Maximum zone-centre phonon frequency without LO shift and mean nearest-neighbour distance across crystals of two elements

For 13 crystals of two elements, the maximum zone-centre phonon frequency without LO shift and mean nearest-neighbour distance were calculated with vdW-DF-C09 using SIESTA, and the results are collected below. The column for the mean atomic mass is taken from the formula rather than from the calculations.

```
crystal               max. phonon at Γ, no LO shift (cm⁻¹)  mean nearest-neighbour distance (Å)  mean atomic mass (u)
MnTe (NiAs type)                                       187                                 2.80                 91.27
TlSe (I4/mcm)                                          189                                 2.91                141.68
NiBr2 (R-3m)                                           210                                 2.51                 72.83
Cd2Si (antifluorite)                                   213                                 2.77                 84.30
HfSe2 (CdI2 type)                                      219                                 2.67                112.14
GeSe2 (CdI2 type)                                      276                                 2.61                 76.86
AuCl (P4_2/ncm)                                        341                                 2.37                116.21
Mg3P2 (P-3m1)                                          343                                 2.60                 26.97
GaS (P6_3/mmc)                                         363                                 2.36                 50.89
TaP (WC type)                                          368                                 2.53                105.96
NbP (WC type)                                          370                                 2.53                 61.94
WP (WC type)                                           403                                 2.46                107.41
MoP (WC type)                                          412                                 2.45                 63.46
```

TlSe has the largest mean nearest-neighbour distance in the table, at 2.91 Å, and GaS the smallest, at 2.36 Å. In general, where the maximum zone-centre phonon frequency without LO shift is higher, the mean nearest-neighbour distance is smaller, with some exceptions. It does not hold for NbP and AuCl. Here the crystal with the higher maximum zone-centre phonon frequency without LO shift, NbP (370 cm⁻¹ against 341 cm⁻¹), is also the one whose mean nearest-neighbour distance is larger (2.53 Å against 2.37 Å). GeSe2 and NiBr2 are a further exception. GeSe2 has the higher maximum zone-centre phonon frequency without LO shift (276 cm⁻¹ against 210 cm⁻¹), yet its mean nearest-neighbour distance is larger (2.61 Å against 2.51 Å).